The 15 crystals of four elements in the table below were calculated with SevenNet-l3i5 in SevenNet 0.13.0, and for each we give the formation energy, minimum optical phonon frequency and maximum zone-centre phonon frequency without LO shift.

| crystal | structure | formation energy (eV/atom) | min. optical phonon at Γ (cm⁻¹) | max. phonon at Γ, no LO shift (cm⁻¹) |
|---|---|---|---|---|
| Mg3CdNi2Te6 | Pm | -0.47 | 26.6 | 268.7 |
| HfTi6TaSi8 | Pmm2 | -0.49 | -63.5 | 353.7 |
| AlCuPtRu2 | I4mm | -0.29 | 100.2 | 362.6 |
| InPd6BBi | P-6 | -0.28 | -56.3 | 395.6 |
| SrAg4CS | P-6m2 | 0.41 | -113.6 | 405.5 |
| CoNi3Pt2Si6 | P4mm | -0.47 | 54.7 | 459.8 |
| Nb2CrCN2 | Immm | -0.55 | 56.2 | 606.2 |
| LaTiBiO6 | P312 | -2.33 | 77.1 | 611.5 |
| ZnCdGe2O6 | R3 | -1.48 | 83.0 | 648.2 |
| Al4CuSnO8 | C2/m | -2.16 | 24.0 | 648.8 |
| BaSrZr2O6 | Amm2 | -3.21 | -35.9 | 722.9 |
| KAlRu2O6 | Imm2 | -1.36 | 141.2 | 748.4 |
| KScTi2O6 | Pmm2 | -2.96 | -59.0 | 763.3 |
| Hf2SiGeO8 | I-4 | -2.85 | 130.8 | 813.5 |
| LaIn3B4O12 | R32 | -2.30 | -32.2 | 1236.3 |

Looking at the formation energy, the largest value belongs to SrAg4CS (0.41 eV/atom) and the smallest to BaSrZr2O6 (-3.21 eV/atom). The maximum zone-centre phonon frequency without LO shift and the formation energy largely run against each other here: a higher maximum zone-centre phonon frequency without LO shift usually comes with a lower formation energy. The trend does not hold for KAlRu2O6 and LaTiBiO6. Although the maximum zone-centre phonon frequency without LO shift of KAlRu2O6 is higher (748.4 cm⁻¹ versus 611.5 cm⁻¹), its formation energy (-1.36 eV/atom) is higher than that of LaTiBiO6 (-2.33 eV/atom). Negative entries in the phonon table denote imaginary frequencies, which indicate that the structure is not stable in this form.